For 7 crystals of four elements, the minimum direct gap, refractive index and maximum zone-centre phonon frequency without LO shift given below were calculated at the r2SCAN level using the unnamed code.

```
crystal    structure  minimum direct gap (eV)  long-wavelength refractive index  max. phonon at Γ, no LO shift (cm⁻¹)
Sr2NbGaO6      Fm-3m                     3.81                             2.092                                 851.1
KNaNb2O6         R3m                     2.77                             2.197                                 924.0
LiGaSnS4         I-4                     2.75                             2.218                                 364.7
ZnGa2GeN4      I-42m                     2.09                             2.359                                 733.6
Ba3BPO3     P6_3/mmc                     2.02                             2.167                                1201.6
AuCSN            R3m                     1.95                             2.180                                2190.6
CuCNO         P6_3mc                     1.75                             1.953                                2408.7
```

A larger minimum direct gap is, for the most part, accompanied by a lower maximum zone-centre phonon frequency without LO shift. The tendency does not hold for Sr2NbGaO6 compared with LiGaSnS4. Although the minimum direct gap of Sr2NbGaO6 is larger, 3.81 eV as opposed to 2.75 eV, its maximum zone-centre phonon frequency without LO shift of 851.1 cm⁻¹ is higher than the 364.7 cm⁻¹ of LiGaSnS4. Of all entries, the minimum direct gap is largest for Sr2NbGaO6, at 3.81 eV, and smallest for CuCNO, at 1.75 eV. Not all of the crystals considered here are necessarily obtainable, as calculations of this kind cannot show this. Some exist only as computed structures.